### A comparison of band gap and electron affinity across films that contain phosphorus

Calculations with r2SCAN in GPAW provide the band gap and electron affinity of 10 films that contain phosphorus, which are set out in the table below.

| crystal | crystal structure | film | band gap (eV) | electron affinity (eV) |
|---|---|---|---|---|
| Cd2PI(11-20) | P3m1 | 4.3 Å | 2.537 | 3.28 |
| Al2AsP(11-20) | R3m | 3.9 Å | 2.523 | 3.62 |
| Al4As3P(010) | Cm | 9.9 Å | 2.042 | 3.74 |
| InP(11-20) | wurtzite | 8.3 Å | 1.850 | 3.76 |
| Al2PN(11-20) | P3m1 | 8.7 Å | 1.554 | 3.67 |
| Al4PN3(11-20) | P3m1 | 8.2 Å | 1.445 | 3.16 |
| InBP2(11-20) | P3m1 | 7.2 Å | 0.865 | 4.16 |
| B3AsP2(11-20) | P3m1 | 6.5 Å | 0.834 | 4.97 |
| OsP2(010) | Pnnm | 8.8 Å | 0.272 | 5.11 |
| TaNbAsP(010) | Pc | 9.6 Å | 0.000 | 4.13 |

Of all the crystals listed, Cd2PI(11-20) shows the largest band gap (2.537 eV), while the smallest band gap belongs to TaNbAsP(010) (0.000 eV). In most cases, a crystal whose electron affinity is larger than that of another has the smaller band gap of the two, though some pairs depart from this pattern. Al4As3P(010) runs against this tendency: its electron affinity of 3.74 eV is larger than that of Al4PN3(11-20) (3.16 eV), yet its band gap, 2.042 eV, is larger than the 1.445 eV found for Al4PN3(11-20). The 4 crystals that contain aluminium have a mean band gap of 1.891 eV, while the remaining ones have a mean of 1.060 eV.